**Maximum atomic spin moment, mean nearest-neighbour distance and density of crystals that contain nickel**

Calculated quantities: maximum atomic spin moment, mean nearest-neighbour distance and density. Set: 9 crystals that contain nickel. Method: rev-vdW-DF2. Program: VASP.

| crystal | structure | max. spin moment of an atom (μB) | mean nearest-neighbour distance (Å) | density (g/cm³) |
|---|---|---|---|---|
| FeNi2Br6 | C2/m | 3.49 | 2.545 | 5.1 |
| NiSnCl2O2 | Pmm2 | 1.50 | 2.185 | 4.5 |
| Co3Ni2Cu | P-3m1 | 1.64 | 2.462 | 9.2 |
| NiWO4 | Cmmm | 1.18 | 1.936 | 8.0 |
| Ni3CuO4 | I4/mmm | 1.20 | 2.007 | 6.9 |
| FeNiI4 | C2/m | 3.37 | 2.747 | 5.8 |
| NiGeP2Se6 | C2 | 1.08 | 2.325 | 4.8 |
| MnNi | Amm2 | 2.16 | 2.477 | 8.6 |
| CoNiBr4 | P2/m | 2.38 | 2.537 | 5.2 |

The largest maximum atomic spin moment in the table belongs to FeNi2Br6 (3.49 μB), the smallest to NiGeP2Se6 (1.08 μB). Crystals with a larger maximum atomic spin moment mostly have a larger mean nearest-neighbour distance as well. Ni3CuO4 and NiGeP2Se6 deviate from this tendency. Ni3CuO4 has the larger maximum atomic spin moment of the two (1.20 μB against 1.08 μB), yet its mean nearest-neighbour distance is smaller than that of NiGeP2Se6 (2.007 Å against 2.325 Å).